**Point defects in crystals that contain tellurium compared by change in volume per atom and distance to the site's neighbours**

Each row is one of 12 point defects in crystals that contain tellurium. The columns give change in volume per atom and distance to the site's neighbours. Every value was calculated with PET-OMAD-S, using UPET 0.3.1.

\begin{tabular}{lrrrr}
\hline
crystal & crystal structure & defect & change in volume (\%) & mean distance to neighbours (Å) \\
\hline
Lu8Te & P-62m & La-doped, cell of 27 atoms & 1.22 & 3.4777 \\
Sr4Te3S & Pm-3m & K-doped, cell of 32 atoms & 0.50 & 3.2965 \\
SnTe & rock salt & I-doped, cell of 32 atoms & 1.10 & 3.2590 \\
GeTe & R3m & Br-doped, cell of 32 atoms & -0.13 & 3.0476 \\
ScTe & P6\_3/mmc & 6.25\% Zr & -0.07 & 2.9240 \\
ZnTe & wurtzite & Hg-doped, cell of 36 atoms & 1.20 & 2.7826 \\
PdPtTe4 & P-3m1 & Br-doped, cell of 24 atoms & 0.09 & 2.7410 \\
CdCu2GeTe4 & I-42m & Bi-doped, cell of 32 atoms & 0.34 & 2.6916 \\
Al2CuAgTe4 & I-4 & Bi-doped, cell of 32 atoms & 0.55 & 2.6729 \\
PdTe2 & Pa-3 & Ir-doped, cell of 24 atoms & -0.50 & 2.6721 \\
CdCu2SnTe2S2 & Fmm2 & 20\% Ga & -0.60 & 2.5059 \\
ReMoTe2S2 & Imm2 & 25\% N & -1.57 & 2.0000 \\
\hline
\end{tabular}

Sorting by distance to the site's neighbours roughly sorts by change in volume per atom too. The crystals with a larger distance to the site's neighbours mostly show a larger change in volume per atom. Not every pair fits. For Br-doped GeTe, the distance to the site's neighbours is 3.0476 Å, larger than the 2.6729 Å of Bi-doped Al2CuAgTe4. Its change in volume per atom of -0.13 % is smaller than the 0.55 % of Bi-doped Al2CuAgTe4. The tendency also breaks for K-doped Sr4Te3S and Hg-doped ZnTe. K-doped Sr4Te3S leads in distance to the site's neighbours with 3.2965 Å to 2.7826 Å. Its change in volume per atom of 0.50 % is nonetheless smaller than the 1.20 % found for Hg-doped ZnTe. No crystal here exceeds La-doped Lu8Te in distance to the site's neighbours, at 3.4777 Å. None falls below ReMoTe2S2 with 25% N, at 2.0000 Å.